**Crystals of space group Imm2 compared by density, volume per atom, maximum zone-centre phonon frequency without LO shift and formation energy**

Here we collect calculated values of the density, volume per atom, maximum zone-centre phonon frequency without LO shift and formation energy for 16 crystals of space group Imm2. Every value comes from PBEsol calculations run in GPAW 26.7.0.

| crystal | density (g/cm³) | volume per atom (Å³) | max. phonon at Γ, no LO shift (cm⁻¹) | formation energy (eV/atom) |
|---|---|---|---|---|
| TaNbBi2 | 12.9 | 22.34 | 214.9 | 0.3504 |
| GaIn2Sb2As | 5.7 | 30.17 | 220.8 | -0.1169 |
| Cd2HgSe2S | 6.3 | 27.17 | 253.3 | -0.4589 |
| Ga3SbAs2 | 5.4 | 24.77 | 264.6 | -0.2344 |
| Ga5SbAs4 | 5.3 | 24.07 | 265.6 | -0.2608 |
| In3As2P | 5.4 | 27.10 | 308.3 | -0.2074 |
| AlGaInSb3 | 5.2 | 30.55 | 314.9 | -0.1057 |
| Al2GaAs3 | 4.2 | 22.99 | 356.1 | -0.3874 |
| TaNbP2 | 9.0 | 15.52 | 400.3 | -1.0729 |
| TaVP2 | 8.5 | 14.31 | 408.4 | -0.9461 |
| Si3GeSn2 | 4.4 | 24.91 | 428.0 | 0.1224 |
| Si4GePb | 4.7 | 23.25 | 450.8 | 0.2121 |
| SiGe | 3.9 | 21.44 | 479.5 | 0.0204 |
| Zn2BeS3 | 3.7 | 17.44 | 546.1 | -0.9081 |
| TaNbCS | 10.0 | 13.17 | 568.7 | -0.7543 |
| TaVN2 | 11.2 | 9.63 | 673.3 | -1.3088 |

There is a tendency, rather than a strict rule, for a higher maximum zone-centre phonon frequency without LO shift to accompany a smaller volume per atom. Compare AlGaInSb3 with TaNbBi2. The maximum zone-centre phonon frequency without LO shift is 314.9 cm⁻¹ for AlGaInSb3 and 214.9 cm⁻¹ for TaNbBi2, so AlGaInSb3 has the higher maximum zone-centre phonon frequency without LO shift, but its volume per atom is larger: 30.55 Å³ against 22.34 Å³. Of the crystals listed, AlGaInSb3 has the largest volume per atom (30.55 Å³) and TaVN2 the smallest (9.63 Å³).